# A table of shear modulus, Poisson's ratio, band gap and elastic constant C13 for crystals that contain cadmium

The 6 crystals that contain cadmium in the table were treated with LDA in CP2K 2026.2, and their shear modulus, Poisson's ratio, band gap and elastic constant C13 are given as calculated.

```
crystal    structure  shear modulus (GPa)  Poisson's ratio  band gap (eV)  C13 (GPa)
Al2Cd2Se5      P-3m1                   20             0.30            0.3       21.4
ZnCdSe2         P3m1                   22             0.34            0.6       41.9
CdZnS2          P3m1                   25             0.35            1.2       50.2
HgCdTe2         P3m1                   14             0.36            0.0       30.7
CdBiO3            R3                   37             0.36            0.7       81.3
CdSnO2          I4mm                   23             0.38            0.7       54.2
```

CdZnS2 has the largest band gap in the table, at 1.2 eV, and HgCdTe2 the smallest, at 0.0 eV. Crystals with a higher shear modulus tend to have a larger band gap as well. Compared with CdZnS2, CdBiO3 has a higher shear modulus (37 GPa against 25 GPa) but a smaller band gap (0.7 eV against 1.2 eV), contrary to the trend.